Below are the density, band gap and volume per atom of 9 crystals that contain selenium. All values come from r2SCAN calculations run in VASP.

<table>
<tr><th>crystal</th><th>structure</th><th>density (g/cm³)</th><th>band gap (eV)</th><th>volume per atom (Å³)</th></tr>
<tr><td>MgSe</td><td>zinc blende</td><td>3.27</td><td>3.3</td><td>26.2</td></tr>
<tr><td>PtSe</td><td>WC type</td><td>12.10</td><td>0.0</td><td>18.8</td></tr>
<tr><td>K2Se</td><td>antifluorite</td><td>2.31</td><td>2.5</td><td>37.7</td></tr>
<tr><td>Sn2TeSe</td><td>P4/mmm</td><td>6.17</td><td>0.2</td><td>29.9</td></tr>
<tr><td>PbSe</td><td>Cmcm</td><td>8.08</td><td>1.4</td><td>29.4</td></tr>
<tr><td>BiSe3</td><td>Cu3Au type</td><td>7.90</td><td>0.0</td><td>23.4</td></tr>
<tr><td>TaSe2</td><td>CdI2 type</td><td>7.99</td><td>0.0</td><td>23.5</td></tr>
<tr><td>InSe2</td><td>P4/nmm</td><td>6.36</td><td>0.0</td><td>23.7</td></tr>
<tr><td>PbSe</td><td>NiAs type</td><td>7.95</td><td>0.1</td><td>29.9</td></tr>
</table>

As a rule, a larger band gap goes along with a larger volume per atom in this table. Against this trend, MgSe has a larger band gap than Sn2TeSe (3.3 eV and 0.2 eV), but its volume per atom of 26.2 Å³ is smaller than the 29.9 Å³ of Sn2TeSe. Ranked by volume per atom, K2Se stands at the top with 37.7 Å³ and PtSe at the bottom with 18.8 Å³.